Computed maximum atomic spin moment and maximum gap near the Fermi level for point defects in crystals that contain sodium

For 6 point defects in crystals that contain sodium, we calculated the maximum atomic spin moment and maximum gap near the Fermi level. The calculations used LDA and were carried out in SIESTA 5.4.2. The crystal structures were relaxed beforehand with PBEsol.

```
crystal    crystal structure                                      defect  max. spin moment of an atom (μB)  max. gap near the Fermi level (eV)
Na3AlGeSe               Ima2  Na vacancy (6-fold site), cell of 23 atoms                               0.3                                0.41
NaNO3                   R-3c                                    4.17% Cl                               0.4                                1.18
Na2TaNbO6                R-3                Nb vacancy, cell of 39 atoms                               0.6                                1.73
Na2GeO3               Cmc2_1                  Sb-doped, cell of 36 atoms                               0.2                                1.73
NaPF6                    R-3                Na vacancy, cell of 31 atoms                               0.1                                7.20
NaBH4               P4_2/nmc                Na vacancy, cell of 23 atoms                               0.2                                4.03
```

The maximum gap near the Fermi level spans a range from 0.41 eV for the Na vacancy in Na3AlGeSe to 7.20 eV for the Na vacancy in NaPF6. Look down the table, and a pattern appears. A larger maximum gap near the Fermi level generally goes with a smaller maximum atomic spin moment. The Nb vacancy in Na2TaNbO6 and the Na vacancy in Na3AlGeSe go against this tendency. The Nb vacancy in Na2TaNbO6 has the larger maximum gap near the Fermi level, 1.73 eV against 0.41 eV. Yet its maximum atomic spin moment is larger, 0.6 μB against 0.3 μB. Among the crystals, 3 contain oxygen. Their mean maximum gap near the Fermi level is 1.55 eV, compared with 3.88 eV for the others.